Listed are 16 sulfur-doped crystals together with their gap between filled and empty levels, distance to the site's neighbours and change in volume per atom. The values were calculated in VASP with rev-vdW-DF2.

\begin{tabular}{lrrrrr}
\hline
crystal & crystal structure & defect & gap between filled and empty levels (eV) & mean distance to neighbours (Å) & change in volume (\%) \\
\hline
InBr & Cmcm & S-doped, cell of 24 atoms & 0.00 & 2.8560 & -4.9 \\
BiI & C2/m & S-doped, cell of 24 atoms & 0.00 & 2.6281 & -2.7 \\
Sc2Ge2Te5 & P-3m1 & S-doped, cell of 36 atoms & 0.70 & 2.8081 & -1.5 \\
ScGe2SbTe5 & P3m1 & S-doped, cell of 36 atoms & 0.28 & 2.9706 & -1.2 \\
Bi2Sb2Te5Se & Cm & S-doped, cell of 30 atoms & 0.25 & 2.7753 & -1.1 \\
WMoTe3Se & P-3m1 & S-doped, cell of 36 atoms & 0.30 & 2.4151 & -1.0 \\
GeBi2Sb2Te7 & P3m1 & S-doped, cell of 36 atoms & 0.20 & 2.9742 & -1.0 \\
SbTe & P-3m1 & S-doped, cell of 48 atoms & 0.00 & 3.0394 & -0.9 \\
WMo3Te4Se4 & P3m1 & S-doped, cell of 48 atoms & 0.27 & 2.4206 & -0.8 \\
Ga2TeSe & P6\_3mc & S-doped, cell of 32 atoms & 0.39 & 2.4345 & -0.8 \\
HgSe & P3\_221 & S-doped, cell of 24 atoms & 0.64 & 2.4535 & -0.7 \\
GeSb2Te2Se2 & R3m & S-doped, cell of 28 atoms & 0.42 & 2.9605 & -0.6 \\
W3MoSe8 & P-6m2 & S-doped, cell of 36 atoms & 0.89 & 2.4187 & -0.5 \\
WMoTe2Se2 & P3m1 & S-doped, cell of 36 atoms & 0.38 & 2.4251 & -0.5 \\
Sb4Te5Se & R3m & S-doped, cell of 40 atoms & 0.15 & 2.7389 & -0.4 \\
AlBN2 & Cm & S-doped, cell of 32 atoms & 0.00 & 1.8725 & 4.7 \\
\hline
\end{tabular}

No consistent relation between the distance to the site's neighbours and the gap between filled and empty levels can be seen in these data. Although the distance to the site's neighbours of S-doped Ga2TeSe (2.4345 Å) is close to that of S-doped W3MoSe8 (2.4187 Å), their gap between filled and empty levels values, 0.39 eV and 0.89 eV, are distinctly different.